**Comparing band gap, formation energy and volume per atom across crystals that contain aluminium**

For 9 crystals that contain aluminium, we compute the band gap, formation energy and volume per atom with LAK, using VASP 6.6.1, and collect the results in the table below.

| crystal | structure | band gap (eV) | formation energy (eV/atom) | volume per atom (Å³) |
|---|---|---|---|---|
| Ti3AlN | Pm-3m | 0.0 | −0.9690 | 14.314 |
| AlAgSeS | I2_12_12_1 | 2.4 | −0.8733 | 23.870 |
| Al2Ir | P-62m | 0.0 | −0.8673 | 14.542 |
| Ti4AlPbC2 | P-6m2 | 0.0 | −0.6350 | 15.135 |
| Al4As3P | Pmm2 | 2.1 | −0.6250 | 22.805 |
| AlNi | CsCl type | 0.0 | −0.6154 | 12.104 |
| AlIn2As3 | I-4m2 | 0.9 | −0.4805 | 27.667 |
| Al2Mo3 | P4/mbm | 0.0 | −0.0666 | 15.670 |
| MnAlMo | I4mm | 0.0 | 0.0873 | 13.801 |

Most crystals follow one pattern here: the larger the volume per atom, the larger the band gap. AlIn2As3 does not follow this trend. Its volume per atom is larger than that of AlAgSeS (27.667 Å³ against 23.870 Å³), but its band gap is smaller (0.9 eV against 2.4 eV). The volume per atom ranges from 12.104 Å³ for AlNi up to 27.667 Å³ for AlIn2As3.